**Computed band gaps of crystals of four elements**

The band gaps shown here were obtained from r2SCAN calculations in VASP for 11 crystals of four elements. All crystals had first been relaxed with PBE, and these structures were then used for the calculations. No calculation was needed for the mean atomic mass, as it was obtained from the formula of each crystal.

| crystal | band gap (eV) | mean atomic mass (u) |
|---|---|---|
| CsPH2O4 (P2_1/m) | 5.7 | 28.74 |
| Ba3Zr2SnO9 (P4/mmm) | 2.9 | 57.14 |
| BaCaTi2O6 (P4mm) | 2.5 | 36.91 |
| TiGe2SnO6 (R3m) | 1.7 | 40.78 |
| BaCaMn2O6 (P-6m2) | 1.3 | 38.33 |
| Al4SbAs2P (Pmm2) | 1.1 | 51.31 |
| ZrHf2Ti2N5 (R-3m) | 0.0 | 61.40 |
| NbRuPb2O6 (I4/m) | 0.0 | 70.44 |
| NbW3Si7Ge (I4mm) | 0.0 | 76.14 |
| RbRu2BiO6 (P4/mmm) | 0.0 | 59.26 |
| MgVAsP (P-3m1) | 0.0 | 45.29 |

I found that a higher mean atomic mass usually went together with a smaller band gap. An exception to this was Ba3Zr2SnO9: its mean atomic mass (57.14 u) was higher than that of BaCaMn2O6 (38.33 u), but its band gap (2.9 eV) was larger than that of BaCaMn2O6 (1.3 eV).